For a first look at arsenic-doped crystals, the table shows the substitution energy and maximum gap near the Fermi level of 11 of them, as calculated with r2SCAN+D3(BJ)-ATM in the unnamed plane-wave code.

| crystal | crystal structure | defect | substitution energy (eV) | max. gap near the Fermi level (eV) |
|---|---|---|---|---|
| Zn2PN3 | Cmc2_1 | As-doped, cell of 36 atoms | 2.8 | 2.928 |
| MgAl2O4 | Cmcm | As-doped, cell of 70 atoms | 11.3 | 2.785 |
| CaO | rock salt | As-doped, cell of 32 atoms | 8.4 | 2.687 |
| ZnS | P6_3mc | As-doped, cell of 48 atoms | 4.3 | 1.250 |
| MoSeS | R3m | As-doped, −3% biaxial strain in the (0001) plane, cell of 36 atoms | 2.3 | 1.067 |
| Cd3SeS2 | Cm | As-doped, cell of 36 atoms | 2.4 | 1.053 |
| W2SeS3 | P3m1 | As-doped, cell of 24 atoms | 2.1 | 0.920 |
| CdCu2GeS4 | Pmn2_1 | As-doped, cell of 32 atoms | 1.7 | 0.730 |
| TiO2 | Pnma | As-doped, cell of 24 atoms | 7.2 | 0.682 |
| Sb2TeSe2 | R3m | As-doped, cell of 35 atoms | 1.1 | 0.518 |
| Sc4C3 | I-43d | As-doped, cell of 28 atoms | 0.1 | 0.430 |

As a general tendency, the substitution energy is higher where the maximum gap near the Fermi level is larger. Here is one case that does not fit: the maximum gap near the Fermi level is 1.067 eV for As-doped MoSeS and 0.682 eV for As-doped TiO2, while the substitution energy is 2.3 eV for As-doped MoSeS and 7.2 eV for As-doped TiO2, so As-doped MoSeS has the lower substitution energy of the two.

We treat every defect as neutral, with energies given for atoms exchanged with the pure elements.